**Films with (110) faces: electron affinity, ionisation energy, surface energy and minimum direct gap**

Below are the electron affinity, ionisation energy, surface energy and minimum direct gap for 12 films with (110) faces, calculated with PBEsol as implemented in Quantum ESPRESSO 7.5.

| crystal | crystal structure | film | electron affinity (eV) | ionisation energy (eV) | surface energy (J/m²) | minimum direct gap (eV) |
|---|---|---|---|---|---|---|
| ScAuSn(110) | half-Heusler | 4.5 Å | 3.82 | 4.15 | 1.316 | 0.330 |
| BPC2(110) | P222_1 | 14.3 Å | 4.69 | 5.09 | 2.104 | 0.402 |
| Na3Cu2F5(110) | I4/mmm | 9.5 Å | 3.43 | 4.03 | 0.053 | 0.601 |
| AlSb(110) | zinc blende | 19.6 Å | 4.30 | 4.85 | 0.642 | 1.166 |
| GaAlN2(110) | P4/mmm | 10.4 Å | 3.73 | 4.40 | 1.224 | 1.404 |
| CdS(110) | zinc blende | 6.2 Å | 4.14 | 5.86 | 0.461 | 1.720 |
| LiInO2(110) | I4_1/amd | 6.1 Å | 3.78 | 5.55 | 1.423 | 1.767 |
| AgGaS2(110) | I-42d | 6.0 Å | 4.21 | 6.02 | 0.443 | 1.812 |
| CaTe(110) | rock salt | 4.5 Å | 2.58 | 4.81 | 0.566 | 2.349 |
| NaAgCl2(110) | P4/mmm | 5.5 Å | 3.66 | 5.37 | 0.166 | 2.701 |
| HfO2(110) | I4_1/amd | 4.2 Å | 2.46 | 5.32 | 2.015 | 2.876 |
| Li2GeO3(110) | Cmc2_1 | 4.8 Å | 2.49 | 5.94 | 0.917 | 3.454 |

As a rough rule in this table, the minimum direct gap is smaller for crystals whose electron affinity is larger, although not every pair follows it. One pair that goes against the trend is AgGaS2(110) and Na3Cu2F5(110). The electron affinity is 4.21 eV for AgGaS2(110) and 3.43 eV for Na3Cu2F5(110), while the minimum direct gap is 1.812 eV and 0.601 eV, so the minimum direct gap of AgGaS2(110) is larger despite its larger electron affinity. Despite a very similar electron affinity, 3.73 eV and 3.66 eV, the minimum direct gap of GaAlN2(110) (1.404 eV) is clearly different from that of NaAgCl2(110) (2.701 eV).